For 11 point defects in crystals that contain silicon, gap between filled and empty levels and maximum atomic spin moment were calculated with r2SCAN using VASP. The results are given below.

```
crystal    crystal structure                            defect  gap between filled and empty levels (eV)  max. spin moment of an atom (μB)
In2SiGeO7                 Cm         P-doped, cell of 33 atoms                                     1.361                             0.358
HfSiN2O                 P2_1        Bi-doped, cell of 30 atoms                                     0.623                             0.282
Si3GeO8                   C2  F interstitial, cell of 25 atoms                                     1.409                             0.601
ZnSiN2                 I-42d        Li-doped, cell of 32 atoms                                     0.000                             0.132
SiO2                    C2/c         H-doped, cell of 36 atoms                                     2.271                             0.283
YScSiO5                   C2        Cl-doped, cell of 32 atoms                                     0.623                             0.407
CdSiP2                 I-42d        Bi-doped, cell of 40 atoms                                     0.000                             0.197
MgSiAs2                I-42d        Ge-doped, cell of 32 atoms                                     0.505                             0.275
TiSiC2                  P3m1        Sb-doped, cell of 32 atoms                                     0.000                             0.105
ZnSiCl6                  R-3      Zn vacancy, cell of 31 atoms                                     0.000                             0.127
Si3SnC4                P-43m         B-doped, cell of 32 atoms                                     0.142                             0.211
```

The F interstitial in Si3GeO8 has the largest maximum atomic spin moment, at 0.601 μB. Sb-doped TiSiC2 has the smallest, at 0.105 μB. Where the maximum atomic spin moment is larger, the gap between filled and empty levels is usually larger too. Cl-doped YScSiO5 and H-doped SiO2 do not follow this tendency. Cl-doped YScSiO5 has the larger maximum atomic spin moment (0.407 μB against 0.283 μB), but its gap between filled and empty levels is smaller (0.623 eV against 2.271 eV).